For 12 crystals that contain oxygen, the effective electron mass and minimum direct gap given in the table were obtained from vdW-DF-C09 calculations performed with SIESTA. Prior to these calculations, all structures were relaxed with PBE. Unlike the other columns, the mean atomic mass was obtained from the formula rather than from the calculations.

\begin{tabular}{lrrrr}
\hline
crystal & structure & mean atomic mass (u) & electron mass (mₑ) & minimum direct gap (eV) \\
\hline
MgZnCdO3 & P3m1 & 42 & 0.160 & 0.5 \\
Ga3InO6 & Cm & 42 & 0.166 & 1.2 \\
SiGeSn2O8 & Pmmm & 39 & 0.187 & 0.7 \\
AlGaIn2O6 & P-6m2 & 42 & 0.211 & 1.8 \\
BaSc2SnO6 & R32 & 44 & 0.391 & 1.2 \\
AlInCu2O4 & P-3m1 & 42 & 0.480 & 1.2 \\
La2LuAlO6 & Pm & 58 & 0.505 & 3.9 \\
YNbO4 & Cmmm & 41 & 0.833 & 2.2 \\
KLiNb2O6 & R3 & 33 & 0.957 & 2.5 \\
La3LuCl4O4 & I4mm & 66 & 1.054 & 4.2 \\
LaYAl2O6 & R32 & 38 & 1.287 & 4.6 \\
MgCr2O4 & Cmcm & 27 & 2.106 & 1.4 \\
\hline
\end{tabular}

A larger minimum direct gap is mostly found in crystals whose effective electron mass is also larger. For MgCr2O4 and La2LuAlO6 the tendency does not hold. With 2.106 mₑ, the effective electron mass of MgCr2O4 is larger than the 0.505 mₑ of La2LuAlO6, yet its minimum direct gap, 1.4 eV, is smaller than 3.9 eV.